Crystals that contain fluorine: mean nearest-neighbour distance and net spin moment per atom

Listed below are 10 crystals that contain fluorine together with their mean nearest-neighbour distance and net spin moment per atom. These values were obtained from calculations with vdW-DF-C09 performed in SIESTA. The mean atomic mass required no calculation of the crystal and was obtained from the formula alone.

<table>
<tr><th>crystal</th><th>structure</th><th>mean nearest-neighbour distance (Å)</th><th>mean atomic mass (u)</th><th>net moment per atom (μB)</th></tr>
<tr><td>Ba2Fe2S2OF2</td><td>I4/mmm</td><td>2.4101</td><td>56</td><td>0.849</td></tr>
<tr><td>Sr2Fe2S2OF2</td><td>I4/mmm</td><td>2.3260</td><td>45</td><td>0.796</td></tr>
<tr><td>Cs2MnTlF6</td><td>Fm-3m</td><td>2.2565</td><td>64</td><td>0.400</td></tr>
<tr><td>KCrF3</td><td>I4/mcm</td><td>2.2172</td><td>30</td><td>0.800</td></tr>
<tr><td>KNiF3</td><td>I4/mcm</td><td>2.1432</td><td>31</td><td>0.400</td></tr>
<tr><td>Na4CuPdF8</td><td>P-1</td><td>2.0532</td><td>30</td><td>0.071</td></tr>
<tr><td>Na2CuF4</td><td>P2_1/c</td><td>2.0345</td><td>27</td><td>0.143</td></tr>
<tr><td>FeCoF4</td><td>Cmmm</td><td>1.9900</td><td>32</td><td>0.247</td></tr>
<tr><td>CoPtF6</td><td>R-3</td><td>1.9775</td><td>46</td><td>0.375</td></tr>
<tr><td>NiPtF6</td><td>R-3</td><td>1.9686</td><td>46</td><td>0.250</td></tr>
</table>

A tendency was apparent for the mean nearest-neighbour distance to be larger in crystals whose net spin moment per atom was larger. An exception to this tendency was CoPtF6: its net spin moment per atom was larger than that of Na4CuPdF8 (0.375 μB against 0.071 μB), yet its mean nearest-neighbour distance was smaller (1.9775 Å against 2.0532 Å). Of the crystals in the table, Ba2Fe2S2OF2 had the largest net spin moment per atom, at 0.849 μB, and Na4CuPdF8 the smallest, at 0.071 μB.